**Table of crystals that contain ruthenium with their volume per atom and net spin moment per atom**

The table lists the volume per atom and net spin moment per atom of 10 crystals that contain ruthenium, calculated with LAK in VASP.

```
crystal     structure  volume per atom (Å³)  net moment per atom (μB)
La2AlRuO6       Fm-3m                 11.97                     0.100
SrCaRu2O6       Fm-3m                 12.46                     0.412
SrRu2PbO6      P4/mmm                 12.83                     0.417
BaSrRu2O6      P4/mmm                 13.05                     0.417
Ni2Ru2SiGe       P4mm                 13.26                     0.596
Ba2TaRuO6      P4/mmm                 13.92                     0.103
Ba2RuSnO6      P4/mmm                 14.00                     0.216
Sr2RuBiO6       Fm-3m                 15.05                     0.300
Fe2RuSn         F-43m                 15.15                     1.601
Ba2LaRuO6         P-1                 16.18                     0.300
```

Across the table, the volume per atom and the net spin moment per atom vary without any evident connection.